The table below lists the volume per atom and density of 6 crystals of space group P6_3/mmc that contain indium, calculated with SCAN in VASP 6.6.1. The mean atomic mass needs no calculation of this kind, since it is fixed by the formula of each crystal.

| crystal | volume per atom (Å³) | mean atomic mass (u) | density (g/cm³) |
|---|---|---|---|
| InI | 52.99 | 120.9 | 3.79 |
| In | 25.92 | 114.8 | 7.36 |
| InSiPb | 24.25 | 116.7 | 7.99 |
| ZrInNi2 | 15.70 | 80.9 | 8.55 |
| NaInO2 | 15.18 | 42.5 | 4.64 |
| InCuO2 | 13.67 | 52.6 | 6.39 |

At 8.55 g/cm³, the density of ZrInNi2 is the highest listed, whereas that of InI, at 3.79 g/cm³, is the lowest. Plotted against each other, the density and the volume per atom of these crystals scatter without a clear trend. Density equals mean atomic mass over volume per atom. If the mass is given in u and the volume in Å³, a factor of 1.6605 converts the ratio to g/cm³.